Computed ionisation energy and band gap of films that contain sodium

I calculated ionisation energy and band gap for 18 films that contain sodium with LDA, using Quantum ESPRESSO. The results are collected in the table below.

```
crystal          crystal structure                     film  ionisation energy (eV)  band gap (eV)
Cs2NaScF6(110)               Fm-3m                   12.1 Å                     8.0           6.10
NaSnP(11-20)                P6_3mc                    3.8 Å                     4.0           0.67
NaYAsBr(11-20)                 R3m                   16.5 Å                     4.4           1.46
NaYF4(11-20)                  R-3m                    3.8 Å                     8.3           6.51
KNa2TlH4(110)                    –  10 Å, Tl at the surface                     3.7           1.39
NaNbO3(11-20)                  R3c                    5.4 Å                     5.9           3.38
NaAlSeS(11-20)                 R3m                    9.0 Å                     5.0           1.77
KNaH2(110)                       –   10 Å, K at the surface                     3.9           2.53
RbKNa2H4(110)                    –  10 Å, Rb at the surface                     3.3           2.31
KNa2AgH4(110)                    –  10 Å, Ag at the surface                     4.3           0.96
Na2YSbF8(11-20)                  –   8 Å, Sb at the surface                     6.8           4.72
Na2SO4(010)                   Fddd                   11.9 Å                     6.8           4.60
Na2YScF8(11-20)                  –   8 Å, Sc at the surface                     8.5           6.44
Na2YTlF8(11-20)                  –   8 Å, Tl at the surface                     8.1           3.45
Na2Te(111)            antifluorite                   16.4 Å                     4.3           2.10
NaCNO(11-20)                   R3m                    5.2 Å                     6.2           4.40
NaF(001)                 rock salt                   11.3 Å                     7.2           6.00
NaLiNb2O6(0001)                  –   9 Å, Na at the surface                     5.2           4.03
```

Sorting by band gap shows a tendency: the crystals with a larger band gap mostly have a higher ionisation energy. This does not hold for RbKNa2H4(110) and KNa2AgH4(110). Although RbKNa2H4(110) has the larger band gap (2.31 eV against 0.96 eV), its ionisation energy of 3.3 eV is lower than that of KNa2AgH4(110), 4.3 eV.